Here you find calculated mean nearest-neighbour distance, surface energy and band gap for 6 films with (10-10) faces that contain bismuth. The method is PBE, and the program is GPAW 26.7.0.

```
crystal         crystal structure    film  mean nearest-neighbour distance (Å)  surface energy (J/m²)  band gap (eV)
MnBi(10-10)             NiAs type  14.9 Å                               2.8248                  0.655           0.00
NiPdBi2(10-10)              P-3m1   7.4 Å                               2.6974                  0.652           0.00
GaInBiI(10-10)             P6_3mc   4.4 Å                               2.8664                  0.116           0.50
Li3YBi2(10-10)              P-3m1   8.1 Å                               2.8743                  0.772           0.26
Li5Bi(10-10)                  R32   9.1 Å                               2.8133                  0.385           0.00
BaLiBi(10-10)               P-62m  14.5 Å                               3.2405                  0.519           0.49
```

Crystals with a larger band gap tend to have a larger mean nearest-neighbour distance as well. Not all crystals follow it. GaInBiI(10-10) has a larger band gap than Li3YBi2(10-10), 0.50 eV versus 0.26 eV. Its mean nearest-neighbour distance, however, is smaller: 2.8664 Å versus 2.8743 Å.